We run the unnamed code with r2SCAN on 7 crystals of space group P-43m and report their calculated maximum zone-centre phonon frequency without LO shift, minimum optical phonon frequency and volume per atom in the table.

```
crystal      max. phonon at Γ, no LO shift (cm⁻¹)  min. optical phonon at Γ (cm⁻¹)  volume per atom (Å³)
Sn5C3                                      480.05                               77                  20.3
Ti4PdPt3Ge4                                290.79                              107                  17.5
Na3CuBr4                                   184.82                               34                  31.2
Ge3C5                                      852.92                              232                  10.2
Al4Sb3As                                   357.33                               76                  27.7
AlB3As4                                    641.96                              153                  16.0
In3BN4                                     689.24                              124                  12.5
```

Of all entries, Na3CuBr4 has the largest volume per atom, at 31.2 Å³, and Ge3C5 has the smallest, at 10.2 Å³. Where the volume per atom is larger, the minimum optical phonon frequency is usually lower. An exception is AlB3As4, whose volume per atom of 16.0 Å³ is larger than that of In3BN4 (12.5 Å³), while its minimum optical phonon frequency, 153 cm⁻¹, is higher than that of In3BN4, 124 cm⁻¹.